**Computed density and volume per atom of crystals that contain hafnium**

We compute the density and volume per atom of 8 crystals that contain hafnium with PBEsol, using VASP, and collect the results in the table. The mean atomic mass does not come from the calculations but follows from the formula. Some of these crystals exist only on paper, and calculations like these do not reveal whether every one of them can be made.

```
crystal,structure,mean atomic mass (u),density (g/cm³),volume per atom (Å³)
HfAl,Imma,102.74,9.2,18.586
HfCuSn,P-62m,120.25,11.1,18.056
Hf3TaSi3Ge,Pm,109.16,11.0,16.492
Hf4Ta5MoSi6,P3,117.70,11.9,16.407
HfTi3N2,Pmn2_1,58.35,7.6,12.788
Ca2HfSnO6,I4/m,47.34,6.2,12.653
Hf2GeSnO8,I-4m2,56.36,7.7,12.194
HfCo6Si3Ge3,P-6m2,64.17,8.8,12.143
```

The volume per atom reaches its maximum for HfAl (18.586 Å³) and its minimum for HfCo6Si3Ge3 (12.143 Å³). A higher mean atomic mass tends to go with a larger volume per atom in this set. One exception involves Hf4Ta5MoSi6 and HfAl. The mean atomic mass of Hf4Ta5MoSi6 is higher (117.70 u against 102.74 u), but its volume per atom is smaller (16.407 Å³ against 18.586 Å³).